For 11 crystals of space group Cm, the band gap, mean nearest-neighbour distance and effective electron mass were calculated with LDA in VASP and are given in the table. Calculations of this kind do not establish that every crystal listed can be synthesised, and some are known only as hypothetical structures.

```
crystal	band gap (eV)	mean nearest-neighbour distance (Å)	electron mass (mₑ)
Zn5CdTe2Se3S	0.803	2.43	0.094
Y4ZrHfSi2O14	4.592	1.84	0.492
Zn7Te5SeS	0.979	2.48	0.095
YAlGaN3	2.189	1.95	0.610
GaAl3As4	1.016	2.44	0.133
Sc2GeSnO7	3.568	1.87	0.510
AlGaInAs3	0.578	2.46	0.042
Bi2Sb2Te2Se3S	0.371	2.83	0.127
Cd6Te3SeS2	0.393	2.59	0.061
Ge4SN4O	2.671	1.84	0.293
Sc4ZrHfSi2O14	4.562	1.81	2.198
```

A tendency is seen for the band gap to be larger in crystals whose effective electron mass is larger. This does not hold for YAlGaN3 and Y4ZrHfSi2O14. The effective electron mass of YAlGaN3 is larger, 0.610 mₑ against 0.492 mₑ, while its band gap is smaller, 2.189 eV against 4.592 eV. Among the crystals listed, the effective electron mass is largest for Sc4ZrHfSi2O14 at 2.198 mₑ and smallest for AlGaInAs3 at 0.042 mₑ. The 4 crystals that contain oxygen have a mean effective electron mass of 0.873 mₑ, the others one of 0.166 mₑ.